**Transverse speed of sound and density of crystals of space group P-6m2**

I used SevenNet with SevenNet-0 to calculate the transverse speed of sound and density of 10 crystals of space group P-6m2, and the table lists the results.

```
crystal,transverse speed of sound (km/s),density (g/cm³)
NbCo6Mo,2.344,9.502
Y2ScAlO6,3.866,4.415
Al2CuAg,1.801,6.015
AlGaIn2S6,2.216,3.994
Cs2TiPCl,1.421,3.354
YFeNiPt3,1.896,12.823
AlCo2Ag,2.385,7.855
La2ScGaO6,2.931,5.459
In3Cu5,1.326,8.390
InCu2Sb,1.414,7.809
```

The density ranges from 3.354 g/cm³ for Cs2TiPCl to 12.823 g/cm³ for YFeNiPt3. I find no clear connection between the density and the transverse speed of sound of these crystals.